## Bulk modulus and entropy at 298 K of crystals that contain oxygen

For 12 crystals that contain oxygen I computed the bulk modulus and entropy at 298 K with PET-OMAD-S. The calculations were carried out in UPET 0.3.1, and the table summarizes the results.

| crystal | bulk modulus (GPa) | entropy at 298 K (J/(K·mol of atoms)) |
|---|---|---|
| K2HgO2 (I4/mmm) | 30.82 | 35.2 |
| Ag2O (CdI2 type) | 123.05 | 35.0 |
| Zn4Se3O (P-43m) | 77.73 | 33.2 |
| KLaO2 (R-3m) | 97.87 | 28.7 |
| BaW2PbO8 (I-4) | 65.03 | 27.5 |
| SrW2PbO8 (I-4) | 70.15 | 26.0 |
| Ba2ZrTiO6 (Fm-3m) | 160.32 | 23.9 |
| KTaO3 (cubic perovskite) | 192.66 | 22.2 |
| ZnCdC2O6 (R-3) | 113.77 | 18.2 |
| AlCuO2 (P6_3/mmc) | 179.77 | 17.2 |
| ZrSiO4 (I4_1/amd) | 211.82 | 14.5 |
| GeO2 (rutile) | 227.81 | 14.4 |

I find the highest bulk modulus for GeO2 (227.81 GPa) and the lowest bulk modulus for K2HgO2 (30.82 GPa). Crystals with a higher entropy at 298 K tend to have a lower bulk modulus, although the trend is not strict.

The trend breaks down for Ag2O relative to SrW2PbO8. Its entropy at 298 K is higher, at 35.0 J/(K·mol of atoms) against 26.0 J/(K·mol of atoms), but its bulk modulus is higher, at 123.05 GPa against 70.15 GPa. The comparison of Zn4Se3O with BaW2PbO8 runs against the tendency too: the entropy at 298 K is higher for Zn4Se3O (33.2 J/(K·mol of atoms)) than for BaW2PbO8 (27.5 J/(K·mol of atoms)), but the bulk modulus of Zn4Se3O (77.73 GPa) is higher than the 65.03 GPa I calculate for BaW2PbO8.